Calculated band gap and net spin moment per atom of crystals of space group R3 that contain oxygen

Here we collect 8 crystals of space group R3 that contain oxygen. For each one the table gives the band gap and net spin moment per atom, calculated with r2SCAN using GPAW 26.7.0. All structures used here were first relaxed with PBEsol.

| crystal | band gap (eV) | net moment per atom (μB) |
|---|---|---|
| BaHfFe2O6 | 1.7 | 0.000 |
| BaZrFe2O6 | 1.7 | 0.000 |
| BaTiFe2O6 | 1.6 | 0.000 |
| InFe3O6 | 1.5 | 0.500 |
| Sc2TiBiO6 | 0.6 | 0.100 |
| VIr3O6 | 0.5 | 0.200 |
| FeRuBi2O6 | 0.0 | 0.600 |
| Ti3VO6 | 0.0 | 0.101 |

Crystals that contain barium (3 of them) have a mean band gap of 1.7 eV, whereas the other crystals average 0.5 eV. Crystals with a larger band gap tend to have a smaller net spin moment per atom, though not in every case. The tendency does not hold for InFe3O6 and Ti3VO6. The band gap of InFe3O6 is 1.5 eV and that of Ti3VO6 is 0.0 eV, but the net spin moment per atom of InFe3O6 (0.500 μB) is larger than that of Ti3VO6 (0.101 μB).